**Formation energy and net spin moment per atom of crystals of space group P2**

The table lists the formation energy and net spin moment per atom of 13 crystals of space group P2, calculated with PBE+U in VASP 6.6.1.

```
crystal	formation energy (eV/atom)	net moment per atom (μB)
Tl4Fe3CoO8	-1.17	0.06
Cr3CuAg4O8	-1.31	0.10
Li4FeTe3O12	-1.81	0.22
Mn11NiO16	-1.98	0.11
Li4Mn3CoO8	-2.04	0.25
MnGa7Bi4O18	-2.05	0.13
NaV6CuO12	-2.28	0.40
NaLiCr2O4	-2.31	0.00
V3WP4O20	-2.47	0.04
Al7CoBi4O18	-2.68	0.00
Al7FeSb4O18	-2.74	0.17
HfNb2MnO8	-3.15	0.00
HfTa2CoO8	-3.19	0.25
```

Knowing the net spin moment per atom of a crystal in this table tells us little about its formation energy.